Crystals of space group P-43m and their mean nearest-neighbour distance, formation energy and density

Below are 13 crystals of space group P-43m with their mean nearest-neighbour distance, formation energy and density. The values come from calculations with AM05, run in VASP. The mean atomic mass comes from the formula, not from the calculations.

| crystal | mean nearest-neighbour distance (Å) | formation energy (eV/atom) | density (g/cm³) | mean atomic mass (u) |
|---|---|---|---|---|
| GeC7 | 1.647 | 0.734 | 4.56 | 20 |
| BeCu3S4 | 2.137 | -0.332 | 4.20 | 41 |
| VCu3S4 | 2.228 | -0.577 | 4.02 | 46 |
| Mg3Ni3As4 | 2.430 | -0.278 | 5.05 | 55 |
| Si3Ge4Sn | 2.452 | 0.063 | 4.42 | 62 |
| VCu3Se4 | 2.358 | -0.470 | 5.42 | 70 |
| Ti4PdPt3Ge4 | 2.550 | -0.817 | 9.47 | 98 |
| In4Sb3P | 2.690 | -0.092 | 5.48 | 107 |
| Zr4PdPt3Ge4 | 2.643 | -0.961 | 9.78 | 112 |
| In7CuAu4 | 2.767 | -0.152 | 10.26 | 138 |
| Hf4PdPt3Ge4 | 2.627 | -0.925 | 12.52 | 141 |
| In7Au4Pd | 2.790 | -0.189 | 10.47 | 142 |
| In7Au4Sn | 2.834 | -0.235 | 10.12 | 143 |

The largest value of the formation energy is 0.734 eV/atom, for GeC7. The smallest is -0.961 eV/atom, for Zr4PdPt3Ge4. No clear tendency connects the density with the formation energy in these crystals. Consider Ti4PdPt3Ge4 -0.817 eV/atom, Zr4PdPt3Ge4 -0.961 eV/atom, Hf4PdPt3Ge4 -0.925 eV/atom. One element goes down a group from each crystal to the next. The formation energy does not change in one direction.